The table collects calculated electron affinity and ionisation energy for 18 films that contain gallium. The method was LDA, and the program VASP.

| crystal | crystal structure | film | electron affinity (eV) | ionisation energy (eV) |
|---|---|---|---|---|
| Al2Ga2InP5(100) | Imm2 | 5.8 Å | 5.35 | 5.486 |
| Ga3AsP2(11-20) | P3m1 | 5.8 Å | 5.26 | 5.423 |
| GaInN2(11-20) | P3m1 | 5.0 Å | 4.95 | 5.548 |
| Ga3As2N(10-10) | – | 10 Å, N at the surface | 4.86 | 4.988 |
| GaN(110) | zinc blende | 6.3 Å | 4.38 | 6.073 |
| Ga3AlN4(010) | Cm | 4.7 Å | 4.29 | 5.763 |
| AlGaInAs3(11-20) | – | 8 Å, As at the surface | 4.28 | 5.280 |
| Ga3As2P(10-10) | – | 10 Å, P at the surface | 4.22 | 5.361 |
| Ga2GeTe(11-20) | R3m | 4.2 Å | 4.14 | 5.182 |
| GaP(10-10) | wurtzite | 6.6 Å | 4.12 | 5.442 |
| Ga3AlAs4(010) | Cm | 7.9 Å | 4.11 | 5.468 |
| Al2GaP3(11-20) | P3m1 | 3.8 Å | 4.04 | 6.030 |
| Sc3Ga2N5(100) | C2/m | 7.0 Å | 4.03 | 5.018 |
| AgGaS2(110) | I-42d | 4.0 Å | 4.03 | 6.487 |
| ScAl2GaN4(110) | – | 8 Å, Ga at the surface | 3.99 | 5.175 |
| Ga2InAs3(100) | Imm2 | 4.1 Å | 3.89 | 5.338 |
| LiGaO2(11-20) | R-3m | 7.2 Å | 3.62 | 6.082 |
| La2AlGaO6(11-20) | R-3 | 8.1 Å | 3.28 | 6.511 |

The largest electron affinity in the table belongs to Al2Ga2InP5(100), at 5.35 eV, and the smallest to La2AlGaO6(11-20), at 3.28 eV. Knowing the electron affinity of a crystal in this table tells us little about its ionisation energy. Compare AgGaS2(110) and ScAl2GaN4(110). Their electron affinity is almost equal, at 4.03 eV and 3.99 eV, whereas the ionisation energy is 6.487 eV for the one and 5.175 eV for the other.